Each of the 18 crystals of space group Cmm2 in the table was calculated with MACE-MPA-0 using MACE 0.3.16, and the columns give their bulk modulus, Young's modulus, minimum optical phonon frequency and density.

| crystal | bulk modulus (GPa) | Young's modulus (GPa) | min. optical phonon at Γ (cm⁻¹) | density (g/cm³) |
|---|---|---|---|---|
| Mg2Sb3AsO12 | 167.3 | 246 | 107.25 | 5.64 |
| Ta2NbMoC4 | 334.6 | 287 | 106.33 | 10.95 |
| HfTiNb2O8 | 195.4 | 197 | 74.43 | 6.20 |
| HfSiSn2O8 | 202.3 | 274 | 107.39 | 7.00 |
| Si5GeSn2 | 69.3 | 79 | 71.51 | 3.87 |
| TiSiSn2O8 | 199.8 | 283 | 132.38 | 5.65 |
| WGe2PbO8 | 144.7 | 208 | 64.97 | 7.86 |
| TaW2Mo3 | 323.6 | 318 | 66.21 | 14.27 |
| AlGa3P2N2 | 89.5 | 105 | 109.85 | 4.31 |
| SrCaZn5Ni5 | 80.2 | 104 | 49.04 | 6.47 |
| Ti2NbVO8 | 165.4 | 204 | 42.83 | 4.53 |
| Hf2VRuO8 | 198.1 | 208 | 91.15 | 7.50 |
| Zr2Ta5NbSi4 | 198.9 | 260 | 71.48 | 10.59 |
| Hf2VIrO8 | 214.1 | 214 | 92.92 | 8.55 |
| Zr2V3W4Mo | 246.4 | 198 | 28.10 | 11.78 |
| Al4CoCu2Ir | 172.2 | 230 | 104.44 | 7.76 |
| Zr2TiTa5Si4 | 185.0 | 250 | 71.97 | 10.24 |
| HfGeSn2O8 | 186.6 | 248 | 106.67 | 7.22 |

Of the crystals listed, TaW2Mo3 has the highest density, 14.27 g/cm³, and Si5GeSn2 the lowest, 3.87 g/cm³. Crystals with a higher density tend to have a higher bulk modulus as well, although the trend is not without exceptions. An exception is found in WGe2PbO8 and TiSiSn2O8, where the crystal with the higher density, WGe2PbO8 (7.86 g/cm³ against 5.65 g/cm³), has the lower bulk modulus, 144.7 GPa against 199.8 GPa.